Calculations with WC in FLEUR were carried out for 12 crystals of space group R3 that contain oxygen. The table gives the resulting band gaps. The atomic positions and cell parameters were fixed at the result of a preceding relaxation with PBEsol. The column for mean atomic mass is computed from the formula of each crystal and is independent of the method used. Band gaps calculated with WC are usually smaller than measured ones.

| crystal | band gap (eV) | mean atomic mass (u) |
|---|---|---|
| AlGa3O6 | 3.3 | 33.21 |
| MgZn5O6 | 1.1 | 37.27 |
| Li2TaNbO6 | 3.5 | 38.37 |
| Li2TaSbO6 | 3.1 | 41.26 |
| YGa2InO6 | 2.4 | 43.92 |
| TiCd2SnO6 | 2.1 | 48.74 |
| MgZnGe2O6 | 2.9 | 33.09 |
| LaScIn2O6 | 2.6 | 50.95 |
| ZnGeSn2O6 | 1.0 | 47.14 |
| Li7HfO6 | 0.0 | 23.08 |
| GaIn3O6 | 1.3 | 51.02 |
| Cd2GeSnO6 | 0.9 | 51.22 |

No crystal in the table exceeds the band gap of Li2TaNbO6, which is 3.5 eV, and none falls below that of Li7HfO6, which is 0.0 eV. In this table, the mean atomic mass shows no clear dependence on the band gap.